Calculated distance to the site's neighbours, substitution energy, change in volume per atom and density of states near the Fermi level of gallium-doped crystals

Calculated values (r2SCAN, the unnamed code) of the distance to the site's neighbours, substitution energy, change in volume per atom and density of states near the Fermi level are tabulated for 8 gallium-doped crystals.

| crystal | crystal structure | defect | mean distance to neighbours (Å) | substitution energy (eV) | change in volume (%) | DOS within 0.4 eV of the Fermi level (states/eV per atom) |
|---|---|---|---|---|---|---|
| WSiGe | Amm2 | Ga-doped, cell of 24 atoms | 2.703 | -0.370 | -0.1 | 0.193 |
| NaPt3B | P6/mmm | Ga-doped, cell of 30 atoms | 2.406 | 0.263 | 0.2 | 0.244 |
| AlPd | P2_13 | Ga-doped, cell of 32 atoms | 2.618 | 0.555 | 0.1 | 0.262 |
| TaGe2 | P6_222 | Ga-doped, cell of 27 atoms | 2.784 | -0.310 | -0.1 | 0.299 |
| InNi3Sn2 | P6/mmm | Ga-doped, cell of 36 atoms | 2.545 | 0.034 | -0.8 | 0.413 |
| Zr5Si3 | P6_3/mcm | Ga-doped, cell of 32 atoms | 2.953 | 0.640 | 0.4 | 0.478 |
| Ti3In | P6_3/mmc | Ga-doped, cell of 24 atoms | 2.873 | -0.541 | -1.6 | 1.101 |
| Ti | hcp | Ga-doped, cell of 36 atoms | 2.866 | -1.130 | -0.7 | 1.107 |

The density of states near the Fermi level ranges from 0.193 states/eV per atom for Ga-doped WSiGe to 1.107 states/eV per atom for Ga-doped Ti. Crystals with a higher density of states near the Fermi level mostly have a larger distance to the site's neighbours as well. Ga-doped InNi3Sn2 and Ga-doped WSiGe run against this. Ga-doped InNi3Sn2 has the higher density of states near the Fermi level (0.413 states/eV per atom against 0.193 states/eV per atom), but its distance to the site's neighbours, 2.545 Å, is smaller than the 2.703 Å of Ga-doped WSiGe.

Neutral defects are assumed throughout. The energies are referred to exchange of atoms with the pure elements.